### Computed values of maximum atomic spin moment and density of states near the Fermi level for point defects in crystals that contain aluminium

VASP calculations with r2SCAN provided the maximum atomic spin moment and density of states near the Fermi level of the 15 point defects in crystals that contain aluminium in the table.

```
crystal      crystal structure                                                             defect  max. spin moment of an atom (μB)  DOS within 0.4 eV of the Fermi level (states/eV per atom)
Sr2AlMoO6                Fm-3m                                Al-on-Mo antisite, cell of 40 atoms                             0.303                                                      0.175
MnAl2FeRh4              P4/mmm                                         Ag-doped, cell of 32 atoms                             3.922                                                      0.259
Al3CoCuIr                 P4mm  Co-on-Al antisite (next to 6 Al, 4 Co and 4 Ir), cell of 24 atoms                             2.044                                                      0.277
TaAl5Rh4                P4/mmm                                         Co-doped, cell of 40 atoms                             2.139                                                      0.286
NbAlCo2                Heusler                                Co-on-Nb antisite, cell of 32 atoms                             2.246                                                      0.334
Al5Cu                    P-3m1                                         Mn-doped, cell of 24 atoms                             3.279                                                      0.384
Mn3Al10               P6_3/mmc                                         Ga-doped, cell of 26 atoms                             2.149                                                      0.395
Ti3Cr3Al2C4               P3m1                                                           16.7% Nb                             2.251                                                      0.412
Ti3VAl2C2                 P3m1                                         Mn-doped, cell of 32 atoms                             3.186                                                      0.414
Ti4Al11Ni                 P4mm                                                           9.09% Si                             0.276                                                      0.431
AlCoCu                    P3m1                                       Co vacancy, cell of 26 atoms                             1.594                                                      0.481
AlRh                 CsCl type                                                             25% Mo                             1.480                                                      0.627
AlNi3               Cu3Au type                                         Cu-doped, cell of 32 atoms                             0.376                                                      0.630
AlFe3                    Fm-3m                                         Ge-doped, cell of 32 atoms                             2.606                                                      0.775
TiAlCo4                  F-43m                                       Al vacancy, cell of 23 atoms                             1.611                                                      0.933
```

Of the crystals listed, Ag-doped MnAl2FeRh4 has the largest maximum atomic spin moment (3.922 μB) and Ti4Al11Ni with 9.09% Si the smallest (0.276 μB). No clear relation between the density of states near the Fermi level and the maximum atomic spin moment is apparent in the table.